**Point defects in crystals that contain barium: outward shift of the neighbours and maximum shift of a host atom**

Each row is one of 9 point defects in crystals that contain barium, and the columns give its outward shift of the neighbours and maximum shift of a host atom as calculated with PET-OMat-S using UPET.

| crystal | crystal structure | defect | mean outward shift of neighbours (Å) | max. shift of a host atom (Å) |
|---|---|---|---|---|
| K2BaSi4 | Ima2 | Ba vacancy (16-fold site), cell of 27 atoms | 0.0 | 0.73 |
| BaPd2TeC | P4mm | Te vacancy, cell of 29 atoms | 0.0 | 0.58 |
| BaSrTi2O6 | R3m | Ti vacancy (site 1 of 2), cell of 29 atoms | 0.2 | 0.34 |
| BaTiTe2H2 | Pmm2 | H vacancy (2-fold site), +0.75% biaxial strain in the (100) plane, cell of 23 atoms | 0.3 | 0.32 |
| BaCaGa4O8 | Imm2 | Ga vacancy, cell of 27 atoms | 0.2 | 0.31 |
| BaMn2As2 | I4/mmm | Ba vacancy, cell of 24 atoms | 0.0 | 0.17 |
| Ba2ZrTiO6 | Fm-3m | Ti-on-Zr antisite, cell of 40 atoms | -0.1 | 0.17 |
| BaZrO3 | cubic perovskite | Ba vacancy, cell of 39 atoms | 0.1 | 0.11 |
| Ba3Sc2HfO9 | P-3m1 | Ba vacancy (site 1 of 2), cell of 29 atoms | 0.0 | 0.11 |

Take the 5 crystals that contain oxygen. Their mean maximum shift of a host atom is 0.21 Å, against 0.45 Å for the others. In this table, maximum shift of a host atom and outward shift of the neighbours show no clear relation.